## Summary of formation energy, mean nearest-neighbour distance and minimum direct gap for crystals of space group C2/m

The following table gives formation energy, mean nearest-neighbour distance and minimum direct gap for 12 crystals of space group C2/m. These are calculated values, obtained with VASP at the r2SCAN level.

| crystal | formation energy (eV/atom) | mean nearest-neighbour distance (Å) | minimum direct gap (eV) |
|---|---|---|---|
| HfTi3O8 | -3.478 | 1.97 | 2.34 |
| Sc4GeO8 | -3.310 | 1.97 | 4.13 |
| MgZnO2 | -2.303 | 2.11 | 3.12 |
| Mg2GeSnO6 | -2.220 | 1.98 | 3.15 |
| AlInCu2O4 | -1.781 | 1.89 | 1.50 |
| Y2AlN3 | -1.528 | 2.17 | 1.06 |
| Y3Ga4N7 | -0.903 | 2.11 | 2.20 |
| Pb6SeS5 | -0.674 | 2.98 | 0.68 |
| Pb4SeS3 | -0.674 | 3.00 | 0.70 |
| SnPb3Se4 | -0.611 | 3.05 | 0.35 |
| KAg3Se2 | -0.511 | 2.75 | 0.38 |
| Mg2HgC3N6 | -0.391 | 1.49 | 2.11 |

Broadly, formation energy and minimum direct gap move in opposite directions: where the formation energy is higher, the minimum direct gap is usually smaller. Compare Mg2HgC3N6 with Pb6SeS5: formation energy -0.391 eV/atom against -0.674 eV/atom, minimum direct gap 2.11 eV against 0.68 eV. Here the higher formation energy comes with a larger minimum direct gap, contrary to the tendency. The 4 crystals that contain selenium have a mean minimum direct gap of 0.53 eV, against 2.45 eV for the remainder.